**Maximum shift of a host atom, outward shift of the neighbours and defect formation energy of point defects in crystals that contain titanium, calculated values**

Listed in this table are 10 point defects in crystals that contain titanium, together with their maximum shift of a host atom, outward shift of the neighbours and defect formation energy. All values were calculated with PET-OMAD-S using UPET 0.3.1.

```
crystal,crystal structure,defect,max. shift of a host atom (Å),mean outward shift of neighbours (Å),defect formation energy (eV)
Ti2Si3Ge,C2,"Ti vacancy (next to 2 Ge and 8 Si), cell of 35 atoms",0.18,-0.04,3.75
TiIr2RuO8,Cmm2,"Ti-on-Ir antisite (site 2 of 2), cell of 24 atoms",0.06,-0.01,-6.31
Ti3NbAl2C2,P3m1,"Al vacancy (next to 6 Al, 3 Nb and 3 Ti), cell of 31 atoms",0.06,-0.01,2.71
TiMoN2,Pmm2,"Mo-on-Ti antisite, cell of 32 atoms",0.02,0.00,2.40
TiTa2NbAl12,Pmmm,"Al-on-Ta antisite, cell of 32 atoms",0.04,0.02,1.85
TiZn3,Cu3Au type,"Ti-on-Zn antisite, cell of 32 atoms",0.04,0.03,0.15
TiNbC2,R-3m,"Nb vacancy, cell of 27 atoms",0.06,0.03,6.62
ZrHfTiN3,P3m1,"Zr-on-Ti antisite, cell of 24 atoms",0.07,0.06,0.06
Ti5CN4,C2/m,"Ti vacancy (next to 6 N), cell of 29 atoms",0.11,0.07,4.02
TiSn3Te4S4,R3m,"S vacancy (next to 2 Sn and 1 Ti), cell of 23 atoms",0.61,0.23,1.38
```

The defect formation energy ranges from -6.31 eV for the Ti-on-Ir antisite in TiIr2RuO8 to 6.62 eV for the Nb vacancy in TiNbC2. The values of the defect formation energy and those of the maximum shift of a host atom vary independently of one another, as far as this table shows. Taking separately the 3 crystals that contain carbon, one obtains a mean defect formation energy of 4.45 eV. The remaining crystals give 0.47 eV.